Here are 9 crystals that contain tin, with their effective hole masses as calculated with mBJ using VASP. Before these calculations, the crystal structures had been relaxed with PBE. No calculation was needed for the mean atomic mass, which the formula determines.

<table>
<tr><th>crystal</th><th>mean atomic mass (u)</th><th>hole mass (mₑ)</th></tr>
<tr><td>Sn2Pb2TeSeS2 (Pm)</td><td>115</td><td>0.2</td></tr>
<tr><td>MgSn2Pb2Te2Se3 (Cm)</td><td>117</td><td>0.2</td></tr>
<tr><td>CdSn2S3 (P-3m1)</td><td>74</td><td>0.4</td></tr>
<tr><td>Si4SnC5 (R3m)</td><td>29</td><td>0.6</td></tr>
<tr><td>Mg2GeSnN4 (Pc)</td><td>37</td><td>0.8</td></tr>
<tr><td>ZrSnPb2O6 (P4mm)</td><td>72</td><td>0.8</td></tr>
<tr><td>HfSi2Ge2Sn3O16 (Pmm2)</td><td>41</td><td>1.9</td></tr>
<tr><td>Mg2GeSnO6 (R3)</td><td>34</td><td>2.3</td></tr>
<tr><td>SnC2O6 (C222)</td><td>27</td><td>3.1</td></tr>
</table>

As a rule, the mean atomic mass falls as the effective hole mass rises in this table. Not every pair fits. With an effective hole mass of 1.9 mₑ, HfSi2Ge2Sn3O16 is ahead of Si4SnC5 at 0.6 mₑ, but its mean atomic mass of 41 u is higher than the 29 u of Si4SnC5. Split the table in two. The 4 crystals that contain oxygen average 2.0 mₑ in effective hole mass, the remainder 0.4 mₑ.